### Computed maximum gap near the Fermi level, change in volume per atom and distance to the site's neighbours for a set of iodine-doped crystals

For 12 iodine-doped crystals, the maximum gap near the Fermi level, change in volume per atom and distance to the site's neighbours were calculated with r2SCAN+D3(BJ) using VASP, and the results are given below.

| crystal | crystal structure | defect | max. gap near the Fermi level (eV) | change in volume (%) | mean distance to neighbours (Å) |
|---|---|---|---|---|---|
| Ga3InS4 | P3m1 | I-doped, cell of 32 atoms | 1.164 | 3.14 | 2.9942 |
| Se | P3_221 | I-doped, cell of 27 atoms | 0.282 | 1.00 | 2.9872 |
| Al8Se7S | Pm | I-doped, cell of 32 atoms | 0.600 | 1.31 | 2.8319 |
| ZrSnSeS3 | P3m1 | I-doped, cell of 24 atoms | 0.817 | 1.49 | 2.9595 |
| GaS | P6_3/mmc | I-doped, cell of 32 atoms | 1.196 | 2.66 | 2.8104 |
| Sn2SeS3 | P3m1 | I-doped, cell of 24 atoms | 0.871 | 4.54 | 3.0126 |
| Ga2SeS | R3m | I-doped, cell of 28 atoms | 1.615 | 1.44 | 2.7578 |
| PtSnSe2S2 | Pm | I-doped, cell of 24 atoms | 0.619 | 2.48 | 2.9998 |
| HfSnSe4 | P-3m1 | I-doped, cell of 24 atoms | 0.751 | 1.57 | 2.9599 |
| WMoSe4 | Pmma | I-doped, cell of 24 atoms | 0.667 | 1.71 | 2.7855 |
| Bi2Te3 | R-3m | I-doped, cell of 35 atoms | 0.731 | 0.99 | 3.2690 |
| GaIn3TeSe3 | P3m1 | I-doped, cell of 32 atoms | 0.510 | 1.89 | 2.8636 |

Among the listed crystals, the distance to the site's neighbours of I-doped Bi2Te3 is largest and that of I-doped Ga2SeS is smallest, with 3.2690 Å and 2.7578 Å respectively. No clear relation between the distance to the site's neighbours and the maximum gap near the Fermi level is seen in this table. The distance to the site's neighbours of I-doped Ga3InS4 is 2.9942 Å and that of I-doped Se is 2.9872 Å, so the two are close in this respect. Their maximum gap near the Fermi level, however, is 1.164 eV and 0.282 eV respectively.